For 8 crystals of space group Immm, the band gap and effective hole mass were calculated in VASP 6.6.1 at the r2SCAN level and are listed below. Relaxation of the crystal structures had been carried out with PBE beforehand. Unlike the other columns, the mean atomic mass is taken from the formula rather than calculated.

| crystal | mean atomic mass (u) | band gap (eV) | hole mass (mₑ) |
|---|---|---|---|
| TaBi2SbO8 | 71 | 0.6 | 1.51 |
| HfSiSn2O8 | 48 | 2.5 | 1.68 |
| YSc2N3 | 37 | 0.4 | 0.37 |
| Al2GaN3 | 28 | 3.1 | 0.72 |
| Si2GeSnO8 | 31 | 2.8 | 1.39 |
| HfGe3O8 | 44 | 1.9 | 1.59 |
| Al2BN3 | 18 | 2.7 | 0.57 |
| Hf2GeSnO8 | 56 | 2.5 | 1.70 |

As a general tendency, a higher mean atomic mass goes with a larger effective hole mass in this table. Compare TaBi2SbO8 with HfSiSn2O8. The mean atomic mass of TaBi2SbO8 is higher (71 u against 48 u), yet its effective hole mass (1.51 mₑ) is smaller than that of HfSiSn2O8 (1.68 mₑ). Splitting the table, the 5 crystals that contain oxygen average 1.57 mₑ in effective hole mass, while the remaining ones average 0.55 mₑ. At the top of the effective hole mass range sits Hf2GeSnO8 with 1.70 mₑ. At the bottom is YSc2N3 with 0.37 mₑ.